Calculated mean nearest-neighbour distance and band gap of crystals of space group Cmcm that contain copper

The data set covers 11 crystals of space group Cmcm that contain copper. Their mean nearest-neighbour distance and band gap are computed values, from PBE calculations run in Quantum ESPRESSO.

| crystal | mean nearest-neighbour distance (Å) | band gap (eV) |
|---|---|---|
| K2CuAs | 2.8873 | 1.06 |
| SrCuBiSe3 | 2.6966 | 1.11 |
| Al2Cu | 2.6944 | 0.00 |
| NaHf2CuSe5 | 2.6287 | 0.59 |
| Ni2CuSn | 2.5693 | 0.00 |
| KZrCuS3 | 2.5022 | 0.63 |
| ZrCuAgS3 | 2.4505 | 0.53 |
| CuSe | 2.3783 | 0.00 |
| CuS | 2.2026 | 0.00 |
| CaCuSO | 2.1864 | 0.00 |
| CuBF4 | 1.4985 | 1.98 |

The band gap of a crystal here gives little indication of its mean nearest-neighbour distance. At 2.8873 Å, the mean nearest-neighbour distance of K2CuAs is the largest in the table, whereas that of CuBF4, at 1.4985 Å, is the smallest.